# Computed maximum atomic spin moment and gap between filled and empty levels of point defects in crystals that contain boron

GPAW was used to compute the maximum atomic spin moment and gap between filled and empty levels of 11 point defects in crystals that contain boron with PBE0@PBE. The table collects the results. These calculations start from structures that were already relaxed with PBEsol.

| crystal | crystal structure | defect | max. spin moment of an atom (μB) | gap between filled and empty levels (eV) |
|---|---|---|---|---|
| LiBO2 | I-42d | H interstitial, cell of 33 atoms | 0.25 | 4.389 |
| NaBH4 | P4_2/nmc | H vacancy, cell of 23 atoms | 0.13 | 3.264 |
| AlBO3 | R-3c | Ge-doped, cell of 40 atoms | 0.26 | 2.499 |
| AlBN2 | P3m1 | H interstitial, −1% biaxial strain in the (0001) plane, cell of 37 atoms | 0.12 | 2.409 |
| LaBN2 | P-1 | C-doped, cell of 24 atoms | 0.20 | 2.322 |
| AlB5N6 | R3 | C-doped, cell of 48 atoms | 0.19 | 2.125 |
| BaGaBH2O3 | P6_3/m | 25% Ge | 0.14 | 1.909 |
| Al2B3N5 | C2 | N vacancy (site 1 of 3), cell of 29 atoms | 0.07 | 1.715 |
| AlGa2BN4 | Pm | B vacancy, cell of 31 atoms | 0.24 | 1.686 |
| AlBP2 | – | Si-doped, sheet, cell of 32 atoms | 0.12 | 1.047 |
| BN | – | B vacancy, sheet, cell of 31 atoms | 0.30 | 0.788 |

In this set, the maximum atomic spin moment does not track the gap between filled and empty levels. The two seem unrelated. Similar gap between filled and empty levels does not mean similar maximum atomic spin moment. The N vacancy in Al2B3N5 and the B vacancy in AlGa2BN4 show this, with a gap between filled and empty levels of 1.715 eV and 1.686 eV but a maximum atomic spin moment of 0.07 μB and 0.24 μB. The maximum atomic spin moment ranges from 0.07 μB for the N vacancy in Al2B3N5 up to 0.30 μB for the B vacancy in BN.